Calculated minimum direct gaps of crystals of four elements

Here we compare 10 crystals of four elements in terms of their minimum direct gaps. The values were computed with optB88-vdW, using VASP. These calculations start from structures previously relaxed with PBE. Only the mean atomic mass is not a calculated quantity here. It is determined by the chemical formula. Calculations of this kind do not tell us whether all of these crystals can be made, and some of them exist only on paper.

| crystal | minimum direct gap (eV) | mean atomic mass (u) |
|---|---|---|
| Be2CdHgS4 (P3m1) | 1.113 | 57 |
| NbVAg2O6 (R3) | 1.670 | 46 |
| Sr2HfSnO6 (Fm-3m) | 3.826 | 57 |
| Ba2YInTe5 (Cmc2_1) | 0.667 | 124 |
| Si4GeSnN8 (Pm) | 2.649 | 30 |
| Y2TaPO8 (Cm) | 3.333 | 43 |
| HfSnPb2O6 (Pmm2) | 2.243 | 81 |
| La3Sn2N3O4 (Immm) | 1.625 | 63 |
| SnPb2Te2Se (P-3m1) | 0.474 | 145 |
| Li2TiWO6 (R3) | 2.994 | 34 |

The minimum direct gap is largest for Sr2HfSnO6 (3.826 eV) and smallest for SnPb2Te2Se (0.474 eV). There is a general tendency for the mean atomic mass to be lower where the minimum direct gap is larger. Compare Sr2HfSnO6 with Si4GeSnN8. Although Sr2HfSnO6 has the larger minimum direct gap (3.826 eV versus 2.649 eV), its mean atomic mass of 57 u is higher than that of Si4GeSnN8, which is 30 u. A useful split is between the 6 crystals that contain oxygen and the others. The mean minimum direct gap is 2.615 eV for the former and 1.226 eV for the latter.